# Listing of band gap, effective electron mass and effective hole mass for crystals of space group R3m

Runs with MS2 in VASP give the band gap, effective electron mass and effective hole mass of 8 crystals of space group R3m shown below. These calculations use structures relaxed earlier with PBE+D3(BJ).

| crystal | band gap (eV) | electron mass (mₑ) | hole mass (mₑ) |
|---|---|---|---|
| SbAsTeSe2 | 0.4 | 0.2 | 0.1 |
| BiSbTeSe2 | 0.4 | 0.1 | 0.1 |
| ScBiTe2Se | 0.4 | 0.5 | 0.1 |
| GaInSe2 | 0.7 | 0.1 | 0.2 |
| ZnPbSe2 | 0.8 | 0.2 | 0.4 |
| WS2 | 1.0 | 0.5 | 0.6 |
| ScSbTeSe2 | 1.1 | 1.0 | 0.7 |
| LuAgNF | 0.6 | 0.4 | 3.0 |

A larger effective hole mass mostly goes with a larger band gap. Not every pair follows the rule. The effective hole mass of LuAgNF is larger than that of ZnPbSe2, 3.0 mₑ against 0.4 mₑ, yet its band gap, 0.6 eV, is smaller than that of ZnPbSe2, 0.8 eV.